**Computed change in volume per atom and distance to the site's neighbours across point defects in crystals that contain magnesium**

Calculated values of change in volume per atom and distance to the site's neighbours are given for 13 point defects in crystals that contain magnesium. The calculations used MACE-MPA-0 in MACE.

```
crystal     crystal structure                                                               defect  change in volume (%)  mean distance to neighbours (Å)
MgSeO4                   Cmcm                                            S-doped, cell of 36 atoms                  -1.8                             1.49
MgBe3O4                 I-42m                                           Cu-doped, cell of 64 atoms                   0.0                             1.96
Mg2SiO4                 P-3m1                                                             12.5% In                   2.2                             2.06
MgF2                     Pa-3                                            O-doped, cell of 24 atoms                   0.9                             2.11
Mg2TiGeO6                  R3                                           Bi-doped, cell of 40 atoms                   3.6                             2.16
MgSiN2                 Pna2_1                                            S-doped, cell of 32 atoms                   4.4                             2.19
MgZnSn2O6                  R3                                           In-doped, cell of 40 atoms                   0.5                             2.21
Mg2Zn5O7                  R3m                                           La-doped, cell of 42 atoms                   3.5                             2.28
Mg2SiGeN4                  Pc                                            S-doped, cell of 32 atoms                   4.0                             2.28
Mg3SeS2                  C2/m  As-doped, +2% biaxial strain in the (11-20) plane, cell of 24 atoms                   1.3                             2.65
Mg7CdTe2S6               P3m1                                                             4.76% Au                  -0.4                             2.70
Mg4HgS5                   R3m                                           Cl-doped, cell of 30 atoms                   0.4                             2.79
Mg2Sc6O                 Fm-3m                                           Ni-doped, cell of 36 atoms                  -1.6                             3.13
```

The data show no evident relation between the change in volume per atom and the distance to the site's neighbours. Ni-doped Mg2Sc6O has the largest distance to the site's neighbours (3.13 Å), while S-doped MgSeO4 has the smallest distance to the site's neighbours (1.49 Å). The 3 crystals that contain sulfur have a mean distance to the site's neighbours of 2.71 Å, against 2.19 Å for the others.